The table lists the formation energy, Young's modulus and maximum zone-centre phonon frequency without LO shift of 10 crystals of space group Pm that contain phosphorus. The values were calculated with PBEsol in the unnamed plane-wave code.

| crystal | formation energy (eV/atom) | Young's modulus (GPa) | max. phonon at Γ, no LO shift (cm⁻¹) |
|---|---|---|---|
| In6Sb3As2P | -0.108 | 59.2 | 291.20 |
| In2AsP | -0.196 | 74.3 | 317.03 |
| Al6Sb3As2P | -0.257 | 86.2 | 392.73 |
| AlGaSbP | -0.261 | 95.2 | 420.45 |
| Al2AsP | -0.502 | 108.2 | 428.29 |
| Al2Ga4SbP5 | -0.350 | 113.3 | 443.42 |
| Al3Ga2InP6 | -0.448 | 113.5 | 439.55 |
| Al7GaP8 | -0.552 | 114.7 | 433.77 |
| Al2Ga4As3P3 | -0.400 | 115.0 | 419.24 |
| Ga7BP8 | -0.352 | 144.2 | 634.18 |

Most crystals with a higher Young's modulus show a lower formation energy. Ga7BP8 goes against this tendency when set beside Al2AsP. Its Young's modulus is higher (144.2 GPa against 108.2 GPa). Its formation energy is higher (-0.352 eV/atom against -0.502 eV/atom). Averaged over the 7 crystals that contain aluminium, the formation energy is -0.396 eV/atom. Averaged over the others, it is -0.219 eV/atom. Calculations of this kind do not show whether all of these crystals can be made. Some of them exist only on paper.